# Table of electron affinity and minimum direct gap for single layers

I calculated electron affinity and minimum direct gap for 6 single layers with SCAN, using VASP. The results are collected in the table below.

\begin{tabular}{lrr}
\hline
crystal & electron affinity (eV) & minimum direct gap (eV) \\
\hline
CdO & 4.4 & 2.1 \\
CaAl2S4 & 3.3 & 2.3 \\
BeAl2S4 & 3.2 & 2.5 \\
MgAl2S4 & 3.0 & 2.9 \\
CaO & 1.1 & 2.9 \\
KI & 1.2 & 4.8 \\
\hline
\end{tabular}

As a rule, the minimum direct gap is smaller where the electron affinity is larger, though not in every case. This does not hold for KI and CaO. Although KI has the larger electron affinity (1.2 eV against 1.1 eV), its minimum direct gap of 4.8 eV is larger than that of CaO, 2.9 eV. The largest electron affinity in the table belongs to CdO (4.4 eV), the smallest to CaO (1.1 eV).